We collect here the gap between filled and empty levels and maximum atomic spin moment of 14 point defects in crystals that contain indium. HSE06@PBE calculations in GPAW provide every value. Before these calculations, the crystal structures had been relaxed with PBEsol.

| crystal | crystal structure | defect | gap between filled and empty levels (eV) | max. spin moment of an atom (μB) |
|---|---|---|---|---|
| Ga5InN6 | R3 | Ga vacancy (site 2 of 3), cell of 23 atoms | 0.9 | 0.270 |
| In2Si2O7 | C2/m | 14.3% N | 2.2 | 0.264 |
| GaInSeS | – | As-doped, sheet, cell of 36 atoms | 0.8 | 0.191 |
| GaInO3 | Cm | In vacancy (4-fold site), cell of 29 atoms | 1.0 | 0.473 |
| Ga3InO6 | Cm | 16.7% N | 2.4 | 0.295 |
| Y6AlInN8 | C2/m | 6.25% C | 0.7 | 0.153 |
| MgAlInO4 | R3m | Au-doped, cell of 28 atoms | 1.6 | 0.469 |
| Rb3InS3 | C2/m | In vacancy, cell of 27 atoms | 1.0 | 0.209 |
| Cs2LiInCl6 | Fm-3m | 8.33% O | 2.6 | 0.491 |
| Al3InO6 | R3 | 16.7% N | 1.7 | 0.268 |
| GaInAg2Se4 | C2 | Se-on-In antisite, +2.4% biaxial strain in the (110) plane, cell of 32 atoms | 0.5 | 0.122 |
| Al2Ga2InN5 | Cm | Ga vacancy (site 2 of 2), cell of 29 atoms | 0.8 | 0.247 |
| AlGaInN3 | Imm2 | In vacancy, cell of 29 atoms | 0.6 | 0.234 |
| LiInO2 | R-3m | N-doped, cell of 28 atoms | 1.8 | 0.245 |

Of all entries, Cs2LiInCl6 with 8.33% O shows the largest maximum atomic spin moment (0.491 μB), while the Se-on-In antisite in GaInAg2Se4 shows the smallest (0.122 μB). The table shows a tendency for the maximum atomic spin moment to increase along with the gap between filled and empty levels. One exception involves In2Si2O7 with 14.3% N and the In vacancy in GaInO3. Although In2Si2O7 with 14.3% N has the larger gap between filled and empty levels, with 2.2 eV against 1.0 eV, its maximum atomic spin moment of 0.264 μB is smaller than that of the In vacancy in GaInO3, 0.473 μB.